## Young's modulus and mean nearest-neighbour distance in crystals that contain scandium

I calculated the Young's modulus and mean nearest-neighbour distance of 6 crystals that contain scandium with vdW-DF-C09 in SIESTA 5.4.2, and the table below lists the results.

\begin{tabular}{lrrr}
\hline
crystal & structure & Young's modulus (GPa) & mean nearest-neighbour distance (Å) \\
\hline
Sc2Zn2S5 & P-3m1 & 89 & 2.489 \\
MgScAg2 & Heusler & 93 & 2.883 \\
LaScO3 & P-6m2 & 96 & 2.215 \\
ScZnGe & P-62m & 104 & 2.624 \\
ScAlBi2O6 & R3 & 150 & 2.048 \\
ScAlIn2O6 & R3 & 196 & 1.999 \\
\hline
\end{tabular}

There is a tendency for the Young's modulus to be lower in crystals whose mean nearest-neighbour distance is larger, but it does not hold for every pair. An exception I find is MgScAg2, whose mean nearest-neighbour distance (2.883 Å) is larger than that of Sc2Zn2S5 (2.489 Å) while its Young's modulus (93 GPa) is higher than that of Sc2Zn2S5 (89 GPa).